## Computed band gaps for crystals of space group P-6m2

Below are band gaps of 7 crystals of space group P-6m2. The values come from LDA calculations run in FLEUR. The crystal structures used here had been relaxed with r2SCAN+D3(BJ). Atomic masses were taken from the formulas. They are not calculation output.

```
crystal	mean atomic mass (u)	band gap (eV)
ZrReTe2S2	99.5	0.000
TiMoS4	45.3	0.000
TiSnS4	49.1	0.000
In2SeS	85.2	0.344
InBPN	42.7	0.430
AlBPN	20.7	0.722
GaBPN	31.4	0.766
```

In the series AlBPN 0.722 eV, GaBPN 0.766 eV, InBPN 0.430 eV, band gap goes up at some steps and down at others. A higher mean atomic mass generally goes with a smaller band gap, though not in every case. In2SeS and TiMoS4 break the pattern. Mean atomic mass: 85.2 u for In2SeS, 45.3 u for TiMoS4. Band gap: 0.344 eV for In2SeS, 0.000 eV for TiMoS4, so the band gap of In2SeS is larger. Averaged over the 4 crystals that contain sulfur, band gap is 0.086 eV. Over the remaining crystals it is 0.639 eV. Some of these crystals exist only on paper. The calculations do not show which of them can be made.